Point defects in crystals that contain manganese: calculated density of states near the Fermi level and maximum atomic spin moment

The table that follows reports the density of states near the Fermi level and maximum atomic spin moment of 6 point defects in crystals that contain manganese, each calculated with PW91 in FLEUR. The calculations start from structures that had already been relaxed with PBEsol.

```
crystal     crystal structure                                             defect  DOS within 0.4 eV of the Fermi level (states/eV per atom)  max. spin moment of an atom (μB)
MnGa                   P4/mmm  6.25% Mo, +1.5% biaxial strain in the (001) plane                                                      0.548                               2.6
MnAlIn                   Fmmm                                             25% Ge                                                      0.628                               1.9
MnFeNi5Pt              P4/mmm                                             20% Li                                                      0.750                               3.3
NbMnSi                  P-62m                                           16.7% Ga                                                      0.759                               0.6
MnCoNi3Pt3               P4mm                                           16.7% Fe                                                      1.069                               3.4
MnCo6Pt                P4/mmm                                           4.17% Zn                                                      1.438                               2.2
```

Within this table, the maximum atomic spin moment and the density of states near the Fermi level show no clear relation to each other. Of all the entries, MnCo6Pt with 4.17% Zn reaches the highest density of states near the Fermi level, 1.438 states/eV per atom, whereas MnGa with 6.25% Mo shows the lowest, 0.548 states/eV per atom.